Listed below are the ionisation energy, surface energy and electron affinity of 13 films that contain bismuth. None of the values is taken from experiment: each was calculated with PBE, with VASP used for the runs.

```
crystal           crystal structure    film  ionisation energy (eV)  surface energy (J/m²)  electron affinity (eV)
BiSeI(010)                     Pnma   4.2 Å                     6.0                    0.1                    3.96
AgBiO2(110)                  Pmc2_1  10.6 Å                     4.3                    0.2                    2.72
Bi3SbTe5Se(010)                  Cm   4.3 Å                     5.0                    0.2                    3.50
NaBiSeS(100)                 Pmn2_1   4.2 Å                     4.4                    0.2                    3.02
AgBiS(010)                     Pnma   4.4 Å                     5.0                    0.2                    4.55
Cs5Sr2BiSb2(100)               I4mm  12.0 Å                     2.1                    0.2                    2.02
ZnSnBi2(11-20)                  R3m   4.7 Å                     4.4                    0.3                    4.06
GaInBiAs(11-20)                 R3m   8.9 Å                     4.4                    0.3                    3.94
Ga2BiP(11-20)                   R3m   6.3 Å                     4.6                    0.4                    4.55
Na6BiSb(11-20)                P-6m2  13.6 Å                     3.5                    0.4                    3.49
BiF3(001)                      Pnma   7.6 Å                     7.7                    0.4                    3.27
SrAuBi(11-20)              P6_3/mmc   4.9 Å                     3.9                    0.5                    3.12
BaLiBi(10-10)                 P-62m   7.3 Å                     2.8                    0.5                    2.39
```

If the crystals are compared pairwise, the one with the larger electron affinity mostly also has the higher ionisation energy. The trend does not hold for ZnSnBi2(11-20) and BiF3(001): although ZnSnBi2(11-20) has the larger electron affinity of the two (4.06 eV against 3.27 eV), its ionisation energy of 4.4 eV is lower than the 7.7 eV of BiF3(001). A second departure from the trend is seen for Na6BiSb(11-20) and NaBiSeS(100). Here the larger electron affinity is held by Na6BiSb(11-20), at 3.49 eV as opposed to 3.02 eV, whereas its ionisation energy of 3.5 eV is lower than the value of 4.4 eV calculated for NaBiSeS(100).